# Calculated minimum direct gaps of crystals that contain cadmium

The following table holds the minimum direct gaps of 17 crystals that contain cadmium. The values come from calculations in GPAW with GLLB-SC. All calculations start from structures relaxed earlier with PBEsol. Unlike the other columns, the mean atomic mass comes directly from the formula.

```
crystal     structure  mean atomic mass (u)  minimum direct gap (eV)
Ta2Cd2O7        Fd-3m                 63.52                      4.5
CdPbSe2          R-3m                119.39                      1.3
MgCd3Se2S2         Cm                 72.95                      2.3
Mg2ZnCdS4          Pm                 44.33                      3.8
Al2CdTe4          I-4                 96.68                      2.9
CdSnF6            R-3                 43.14                      7.4
Cd6Te2SeS3       Pmm2                 92.07                      1.4
ZnCd2Te3         P3m1                112.17                      1.4
ZnCdTeSe         P3m1                 96.09                      1.5
Mg5Cd3S8         P222                 44.70                      4.4
ZnCdHgS3         P3m1                 79.09                      1.5
CdHgSnTe4         I-4                134.59                      0.5
Mg3Cd3TeS5       P3m1                 58.17                      1.0
CdAs2          I4_122                 87.42                      1.3
TiZnCdSe4         I-4                 77.36                      2.1
MgCdS2            R3m                 50.21                      3.6
CdSnSe2           R3m                 97.27                      2.0
```

As a tendency, the crystals with the higher mean atomic masses have the smaller minimum direct gaps. Compared with Mg3Cd3TeS5, Al2CdTe4 has a higher mean atomic mass (96.68 u against 58.17 u) but a minimum direct gap that is larger (2.9 eV against 1.0 eV). This pair runs against the tendency. In the table, the minimum direct gap of CdSnF6 (7.4 eV) is the largest, and that of CdHgSnTe4 (0.5 eV) the smallest.